This page gives calculated mean nearest-neighbour distance and density for 14 crystals that contain tantalum. The calculations were done in UPET 0.3.1 at the PET-OMAD-S+D3(BJ) level. The mean atomic mass column is taken from the formula rather than from the calculations.

```
crystal            mean nearest-neighbour distance (Å)  density (g/cm³)  mean atomic mass (u)
TaP (I4_1md)                                      2.48             11.7                 106.0
LaTa3Pb3O12 (R3m)                                 2.05             10.0                  78.7
TaNbN2 (Imm2)                                     2.19             12.0                  75.5
TaNb3P4 (C2)                                      2.49              8.1                  72.9
TaNO (C2/m)                                       1.94              8.8                  70.3
Sr2TaBiO6 (Pmm2)                                  2.08              6.9                  66.1
Ta2O5 (I4/mmm)                                    1.90              5.6                  63.1
Ba2ScTaO6 (Fm-3m)                                 2.18              7.3                  59.7
TaNbO5 (Pmc2_1)                                   1.85              5.1                  50.6
TaNbO5 (I4mm)                                     1.90              4.5                  50.6
NaTaO3 (P4/mbm)                                   2.07              7.2                  50.4
ScTaO4 (P-4m2)                                    2.01              7.9                  48.3
TaVO5 (I4mm)                                      1.79              4.4                  44.6
TaVO5 (Pmn2_1)                                    1.79              5.8                  44.6
```

TaP and TaNb3P4 have nearly the same mean nearest-neighbour distance (2.48 Å and 2.49 Å), but clearly different densities (11.7 g/cm³ and 8.1 g/cm³). There is a rough trend that the density is higher where the mean nearest-neighbour distance is larger. Sr2TaBiO6 and TaNO go the other way. Although the mean nearest-neighbour distance of Sr2TaBiO6 (2.08 Å) is larger than that of TaNO (1.94 Å), the density of Sr2TaBiO6 (6.9 g/cm³) is lower than that of TaNO (8.8 g/cm³).